## Computed band gaps for a set of crystals of two elements

We calculate the band gaps of 6 crystals of two elements with RPBE, using PySCF, and collect the results in the table below. The crystal structures were relaxed with PBE before these calculations. Note the difference in origin: the calculations give the other values, while the formula gives the mean atomic mass.

\begin{tabular}{lrr}
\hline
crystal & mean atomic mass (u) & band gap (eV) \\
\hline
HfO2 (P4\_2/nmc) & 70.16 & 4.87 \\
NaH (rock salt) & 12.00 & 3.55 \\
SiGe (P-6m2) & 50.36 & 0.21 \\
SiPb (wurtzite) & 117.64 & 0.00 \\
NbW (Cmmm) & 138.37 & 0.00 \\
Hf2Ge (I4/mcm) & 143.20 & 0.00 \\
\hline
\end{tabular}

In general, a higher mean atomic mass goes with a smaller band gap in this table. HfO2 does not fit this tendency: its mean atomic mass is higher than that of NaH (70.16 u against 12.00 u), yet its band gap is larger, 4.87 eV against 3.55 eV.